Calculations with PBEsol in VASP 6.6.1 gave surface energy, mean nearest-neighbour distance and work function for 14 films that contain indium, as tabulated below.

\begin{tabular}{lrrrrr}
\hline
crystal & crystal structure & film & surface energy (J/m²) & mean nearest-neighbour distance (Å) & work function (eV) \\
\hline
Ta4InTe4Se4(001) & F-43m & 11.0 Å & 0.3 & 2.60 & 4.598 \\
InBSbN(11-20) & P3m1 & 5.4 Å & 0.5 & 1.81 & 4.593 \\
In3Ag2(0001) & P-3m1 & 17.5 Å & 0.5 & 2.84 & 4.288 \\
GaIn2Sb3(100) & I-4m2 & 6.8 Å & 0.5 & 2.74 & 4.596 \\
In3Sb2As(10-10) & P-3m1 & 14.2 Å & 0.6 & 2.85 & 4.455 \\
In4NiAg(100) & I422 & 6.7 Å & 0.7 & 2.63 & 4.224 \\
LuIn3(111) & Cu3Au type & 10.4 Å & 0.8 & 3.14 & 4.101 \\
In2Pt(111) & antifluorite & 11.0 Å & 0.9 & 2.74 & 4.065 \\
InPtSn(010) & Pmmn & 9.1 Å & 0.9 & 2.71 & 4.545 \\
InNi2Sb(100) & Pmn2\_1 & 3.8 Å & 1.1 & 2.49 & 4.327 \\
LuZnInNi(110) & F-43m & 4.6 Å & 1.2 & 2.60 & 3.829 \\
InRh(110) & CsCl type & 9.0 Å & 1.3 & 2.71 & 4.741 \\
Zr2InC(11-20) & P6\_3/mmc & 5.0 Å & 2.1 & 2.41 & 3.606 \\
Sc3In2N5(100) & C2/m & 18.4 Å & 2.5 & 2.19 & 5.114 \\
\hline
\end{tabular}

Mean nearest-neighbour distance does not follow work function in any clear way across this table. With almost equal work function (4.598 eV, 4.593 eV), Ta4InTe4Se4(001) and InBSbN(11-20) still differ in mean nearest-neighbour distance, at 2.60 Å and 1.81 Å.